Crystals of space group R3m that contain nitrogen: calculated density and volume per atom

Here you find 15 crystals of space group R3m that contain nitrogen with their density and volume per atom, each calculated with SevenNet-l3i5 in SevenNet 0.13.0.

```
crystal      density (g/cm³)  volume per atom (Å³)
WMoN                   13.35                 12.19
Hf4VCN4                12.20                 11.33
Zr2Hf3NO4              10.77                 12.28
TaCrCN                 10.66                 10.08
HfTi3VN5                7.47                  9.85
HfSi2N4                 6.82                 10.12
CdGeN2                  6.33                 13.98
In2AsN                  6.07                 21.79
GaIn3As2N2              5.96                 20.63
Al3Ga2Sb2N3             4.95                 16.96
Al3InP2N2               3.65                 16.24
ScBN2                   3.44                 10.11
AlBN2                   3.26                  8.38
AlBPN                   3.00                 11.47
Al2PN                   2.78                 14.77
```

The volume per atom ranges from 8.38 Å³ for AlBN2 up to 21.79 Å³ for In2AsN. In this table the density does not follow the volume per atom in any clear way.

Density equals the mean atomic mass divided by the volume per atom. With the mass in u and the volume in Å³, multiply by 1.6605 to get g/cm³. Split the table into the 3 crystals that contain indium and the rest. The mean volume per atom is 19.55 Å³ in the first group and 11.79 Å³ in the second.